The table lists volume per atom and Fermi velocity for 10 crystals of the CdI2 type, calculated with HSE06 in the unnamed code.

| crystal | volume per atom (Å³) | mean Fermi velocity (×10⁵ m/s) |
|---|---|---|
| Ti2N | 12.140 | 3.1 |
| Mo2C | 12.249 | 7.7 |
| Cu2Ru | 12.538 | 6.3 |
| Cu2Rh | 12.639 | 5.9 |
| Cu2Ir | 12.826 | 5.4 |
| Hf2N | 15.550 | 4.1 |
| Zr2N | 16.293 | 3.4 |
| Hf2C | 16.564 | 4.3 |
| NiTe2 | 22.745 | 6.2 |
| AsTe2 | 27.304 | 9.6 |

In this table, Fermi velocity and volume per atom show no clear relation to each other. With Fermi velocities of 6.3 ×10⁵ m/s and 6.2 ×10⁵ m/s, Cu2Ru and NiTe2 are almost alike in this respect, but the volume per atom is 12.538 Å³ for Cu2Ru and 22.745 Å³ for NiTe2. The series Ti2N 12.140 Å³, Zr2N 16.293 Å³, Hf2N 15.550 Å³ differs in a single element, taken from successive rows of one group, and its volume per atom goes up at some steps and down at others. Averaged over the 3 crystals that contain copper, the volume per atom is 12.668 Å³, while the remaining crystals average 17.549 Å³.